## Calculated density, minimum direct gap and mean nearest-neighbour distance of crystals that contain lanthanum

In a series of VASP calculations with r2SCAN, the density, minimum direct gap and mean nearest-neighbour distance were determined for 12 crystals that contain lanthanum, and the table summarizes the outcome.

| crystal | density (g/cm³) | minimum direct gap (eV) | mean nearest-neighbour distance (Å) |
|---|---|---|---|
| LaCO (C2/m) | 5.358 | 3.392 | 2.0185 |
| CsLaTi2O6 (P4/mmm) | 6.091 | 2.123 | 2.1413 |
| KLaTiO4 (P4/nmm) | 4.841 | 3.037 | 2.1206 |
| La2O3 (P-3m1) | 6.606 | 4.363 | 2.4355 |
| La2MgWO6 (R-3) | 7.760 | 0.456 | 2.1052 |
| LaLuO3 (C2/m) | 8.160 | 4.426 | 2.2648 |
| RbLaTa2O7 (P4/mmm) | 6.848 | 2.946 | 2.1122 |
| KLaMgH6 (P3m1) | 3.285 | 3.358 | 2.0612 |
| RbLaTiO4 (I4mm) | 4.823 | 2.946 | 2.1880 |
| LaSCl (P4/nmm) | 4.151 | 3.278 | 2.8277 |
| LaHO2 (P2_1/m) | 5.335 | 4.596 | 1.6837 |
| LaLuO3 (cubic perovskite) | 7.964 | 1.820 | 2.2878 |

The minimum direct gap of LaHO2, 4.596 eV, is the largest in the set, whereas that of La2MgWO6, 0.456 eV, is the smallest. Across this table, the density and the minimum direct gap show no clear relation to each other.